Substitution energy and change in volume per atom across a set of point defects in crystals that contain strontium

For this exercise we calculated the substitution energy and change in volume per atom of 9 point defects in crystals that contain strontium with PBE, using VASP, and collected the results in the table.

```
crystal,crystal structure,defect,substitution energy (eV),change in volume (%)
SrCl2,fluorite,"S-doped, cell of 24 atoms",3.388,0.32
SrSnN2,P4/nmm,"Bi-doped, cell of 32 atoms",2.046,1.96
Sr2TiPbO6,P4mm,"V-doped, cell of 40 atoms",1.931,0.09
SrZn2Sb2,P-3m1,"Mg-doped, cell of 30 atoms",-0.622,0.79
SrCa2MgSi2,P2_1/c,"Ti-doped, cell of 24 atoms",1.369,-2.93
SrAg2Si2,I4/mmm,"As-doped, cell of 25 atoms",-0.632,1.03
SrIr2,cubic Laves,"Au-doped, cell of 24 atoms",-0.688,1.06
SrTiO3,cubic perovskite,"Nb-doped, cell of 40 atoms",1.009,1.25
BaSrO2,P4/mmm,"Y-doped, cell of 32 atoms",-1.210,-3.52
```

For these crystals, the change in volume per atom and the substitution energy appear to vary independently of each other. No crystal in the table exceeds Bi-doped SrSnN2 in change in volume per atom (1.96 %), and none falls below Y-doped BaSrO2 (-3.52 %).